We ran PBE calculations in GPAW with local orbitals on 9 films with (11-20) faces and collected their minimum direct gap, ionisation energy and electron affinity in the table below. The crystal structures were relaxed beforehand with PBEsol, not with the method used for these values.

```
crystal,crystal structure,film,minimum direct gap (eV),ionisation energy (eV),electron affinity (eV)
CdPbTe2(11-20),R-3m,8.8 Å,1.1,4.63,4.04
LiTaO3(11-20),R3c,7.7 Å,3.0,6.98,4.03
Ga2SbAs(11-20),R3m,10.4 Å,0.6,4.54,4.00
ZnCdSe2(11-20),P3m1,8.3 Å,1.9,5.83,3.97
Ga2AsP(11-20),R3m,7.8 Å,1.7,5.08,3.93
Cd2TeSe(11-20),P3m1,8.9 Å,1.6,5.56,3.93
ZnBeS2(11-20),R3m,5.4 Å,2.6,6.26,3.64
SnPbSe2(11-20),R-3m,4.3 Å,1.4,4.47,3.23
Si(11-20),P6_3/mmc,"7.7 Å, H-capped",2.2,4.86,3.03
```

On the whole, the minimum direct gap goes up as the ionisation energy goes up. Expect some exceptions. Take Cd2TeSe(11-20) (ionisation energy 5.56 eV, minimum direct gap 1.6 eV) and Si(11-20) (ionisation energy 4.86 eV, minimum direct gap 2.2 eV). The first has the higher ionisation energy, but its minimum direct gap is smaller, which goes against the trend.